### Crystals of space group P6_3/mmc: density and maximum zone-centre phonon frequency without LO shift

The numbers below are calculated, not measured. They give density and maximum zone-centre phonon frequency without LO shift for 12 crystals of space group P6_3/mmc, from PET-OMAD-S runs in UPET 0.3.1.

| crystal | density (g/cm³) | max. phonon at Γ, no LO shift (cm⁻¹) |
|---|---|---|
| KZnAs | 3.85 | 242 |
| MgGa2P2 | 3.94 | 307 |
| PbSbS2 | 6.23 | 321 |
| RuMoN2 | 9.61 | 585 |
| LiInC | 4.82 | 551 |
| AlMo3C2 | 7.75 | 696 |
| LiGaC | 4.00 | 659 |
| GaCN2 | 4.19 | 1938 |
| AgSnB | 7.49 | 566 |
| BaAgSb | 6.67 | 147 |
| LiAlC | 2.15 | 746 |
| ScGaGe | 5.93 | 246 |

In this set, maximum zone-centre phonon frequency without LO shift and density look unrelated.